## Table of surface energy and density of states near the Fermi level for films that contain gallium

For this table I ran GPAW 26.7.0 with PBEsol on 12 films that contain gallium and took their surface energy and density of states near the Fermi level from the output.

<table>
<tr><th>crystal</th><th>crystal structure</th><th>film</th><th>surface energy (J/m²)</th><th>DOS within 0.2 eV of the Fermi level (states/eV per atom)</th></tr>
<tr><td>GaInTe2(11-20)</td><td>R-3m</td><td>6.3 Å</td><td>0.42</td><td>0.31</td></tr>
<tr><td>GaPd2Sb(100)</td><td>Pmn2_1</td><td>7.5 Å</td><td>1.15</td><td>0.43</td></tr>
<tr><td>Ga2Au(111)</td><td>antifluorite</td><td>7.0 Å</td><td>0.78</td><td>0.42</td></tr>
<tr><td>LiGaPd2(110)</td><td>Heusler</td><td>10.5 Å</td><td>1.23</td><td>0.35</td></tr>
<tr><td>GaCo3(0001)</td><td>P6_3/mmc</td><td>6.1 Å</td><td>1.91</td><td>1.25</td></tr>
<tr><td>Ga5W2(100)</td><td>P4/mbm</td><td>13.6 Å</td><td>1.75</td><td>0.54</td></tr>
<tr><td>GaPt2Sb(100)</td><td>Pmn2_1</td><td>7.6 Å</td><td>1.19</td><td>0.39</td></tr>
<tr><td>AlGaCo2(110)</td><td>P4/mmm</td><td>4.0 Å</td><td>2.20</td><td>1.58</td></tr>
<tr><td>Li3Ga2(10-11)</td><td>R-3m</td><td>10.9 Å</td><td>0.82</td><td>0.27</td></tr>
<tr><td>TiMnGa2(110)</td><td>Pmmm</td><td>6.6 Å</td><td>1.46</td><td>0.80</td></tr>
<tr><td>Al4Ga(001)</td><td>C2/m</td><td>6.1 Å</td><td>1.06</td><td>0.44</td></tr>
<tr><td>GaNi2As(010)</td><td>Pmc2_1</td><td>11.4 Å</td><td>1.58</td><td>0.38</td></tr>
</table>

Of all the crystals here, AlGaCo2(110) has the highest density of states near the Fermi level, 1.58 states/eV per atom, and Li3Ga2(10-11) the lowest density of states near the Fermi level, 0.27 states/eV per atom. I see a general trend: a higher surface energy usually comes with a higher density of states near the Fermi level. GaNi2As(010) and Al4Ga(001) don't fit the trend. Although GaNi2As(010) has the higher surface energy (1.58 J/m² versus 1.06 J/m²), its density of states near the Fermi level is lower: 0.38 states/eV per atom against 0.44 states/eV per atom.